## Computed density and minimum direct gap for a set of crystals of space group R3m that contain carbon

For 7 crystals of space group R3m that contain carbon, the density and minimum direct gap were calculated with PBE, using VASP, and are listed below.

```
crystal  density (g/cm³)  minimum direct gap (eV)
ZrHfC2              7.50                    0.386
VTlC2               7.83                    0.642
SiPbC2              7.49                    0.686
TiInCN              6.67                    0.851
VInC2               5.59                    1.182
VGaC2               4.92                    1.365
VAlC2               3.55                    1.451
```

As a tendency, the crystals with the higher densities have the smaller minimum direct gaps. The tendency does not hold for VTlC2 compared with ZrHfC2. Although the density of VTlC2 is higher, at 7.83 g/cm³ against 7.50 g/cm³, its minimum direct gap of 0.642 eV is larger than the 0.386 eV of ZrHfC2. The mean minimum direct gap is 1.160 eV among the 4 crystals that contain vanadium and 0.641 eV among the others.